# Transverse speed of sound and shear modulus of crystals of space group Cm

Calculation setup: PET-OMat-S, code UPET. The table gives transverse speed of sound and shear modulus for 16 crystals of space group Cm.

| crystal | transverse speed of sound (km/s) | shear modulus (GPa) |
|---|---|---|
| GaIn2AsP2 | 2.6 | 32 |
| CrW2MoN4 | 4.1 | 210 |
| CoRu | 3.5 | 135 |
| W3Si4Ge2 | 3.7 | 145 |
| Cs4Sb3P3 | 1.1 | 4 |
| Al6SbAs5 | 3.2 | 38 |
| MnFe2CoB2 | 4.0 | 124 |
| Zn4Be2Te3Se3 | 2.4 | 29 |
| Si4Ge3Pb2C3 | 2.0 | 23 |
| V2CrRh5 | 3.2 | 102 |
| Sn2Pb3Se3S2 | 1.5 | 16 |
| Si7Ge4Sn | 3.7 | 49 |
| LiCrSeS | 2.7 | 31 |
| Si11Sn | 4.4 | 55 |
| Nb3Te5Se | 2.4 | 41 |
| ScAl3GaInN6 | 4.3 | 81 |

Shear modulus tends to follow transverse speed of sound: the entries with a higher transverse speed of sound mostly show a higher shear modulus. Compare Si11Sn with W3Si4Ge2: transverse speed of sound 4.4 km/s against 3.7 km/s, so Si11Sn has the higher transverse speed of sound. Its shear modulus, 55 GPa, is still lower than the 145 GPa of W3Si4Ge2.

Another case of this kind concerns Si7Ge4Sn and V2CrRh5. Of the two, Si7Ge4Sn has the higher transverse speed of sound, 3.7 km/s as opposed to 3.2 km/s, whereas its shear modulus is lower: 49 GPa against 102 GPa for V2CrRh5. Splitting the table, the 4 crystals that contain selenium average 2.2 km/s in transverse speed of sound, against 3.3 km/s for all others. The transverse speed of sound of Si11Sn is the highest in the set (4.4 km/s), and that of Cs4Sb3P3 is the lowest (1.1 km/s).